We compute the formation energy and band gap of 10 crystals that contain scandium with PBEsol, using Quantum ESPRESSO, and collect the results in the table. We derive the mean atomic mass from the formula, not from the calculations.

\begin{tabular}{lrrr}
\hline
crystal & formation energy (eV/atom) & band gap (eV) & mean atomic mass (u) \\
\hline
ScTi7 (P-6m2) & 0.0265 & 0.0 & 47.50 \\
MgScAg2 (Heusler) & -0.3083 & 0.0 & 71.25 \\
Sc2AgSiN4 (P-6m2) & -0.8731 & 0.0 & 35.24 \\
Sc5Sn3 (P6\_3/mcm) & -0.7549 & 0.0 & 72.61 \\
Y6ScInN8 (R-3m) & -1.6384 & 0.3 & 50.33 \\
Sc3GaIn4N8 (P3m1) & -0.7369 & 0.8 & 48.50 \\
Sc2Zn2CdO6 (R3m) & -2.2880 & 1.4 & 39.01 \\
Sc2Si3N4O3 (P-42\_1m) & -2.0665 & 2.4 & 23.18 \\
MgScGa3CdO8 (R3m) & -2.2294 & 2.4 & 37.06 \\
BaSrScTaO6 (P4\_2/mmc) & -3.2912 & 3.1 & 54.69 \\
\hline
\end{tabular}

Crystals with a higher formation energy mostly have a smaller band gap. Sc3GaIn4N8 and Sc2AgSiN4 run against this tendency: Sc3GaIn4N8 has the higher formation energy of the two (-0.7369 eV/atom against -0.8731 eV/atom), yet its band gap, 0.8 eV, is larger than that of Sc2AgSiN4, 0.0 eV.

The band gaps from PBEsol typically underestimate the measured ones.